We begin with a table of 11 sheets that contain tellurium, giving the mean nearest-neighbour distance, electron affinity and minimum direct gap of each as calculated with PBE+D3(BJ) in the program GPAW.

```
crystal                             form  mean nearest-neighbour distance (Å)  electron affinity (eV)  minimum direct gap (eV)
WMoTe4                      single layer                                 2.73                     3.6                    1.157
Ga5InTe6                        2 layers                                 2.59                     3.7                    1.234
GaTe       turned 180°, Te over a hollow                                 2.57                     3.9                    1.243
SbAsTe2S                    single layer                                 2.82                     4.0                    0.946
InTe       turned 180°, Te over a hollow                                 2.82                     4.0                    1.022
NaSbTeSe                    single layer                                 2.76                     4.2                    0.451
SbAsTe2Se                       3 layers                                 2.88                     4.2                    0.499
As2Te3                          3 layers                                 2.74                     4.2                    0.538
BiSb7Te12                       2 layers                                 3.02                     4.2                    0.443
Bi2Te3              parallel, Te over Bi                                 3.09                     4.3                    0.721
Bi2TeSe2         turned 180°, Se over Te                                 2.94                     4.7                    0.783
```

As a general tendency, where the mean nearest-neighbour distance is larger, the electron affinity is larger too. Compare SbAsTe2S with As2Te3: SbAsTe2S has the larger mean nearest-neighbour distance, 2.82 Å as against 2.74 Å, and yet its electron affinity (4.0 eV) is smaller than that of As2Te3 (4.2 eV).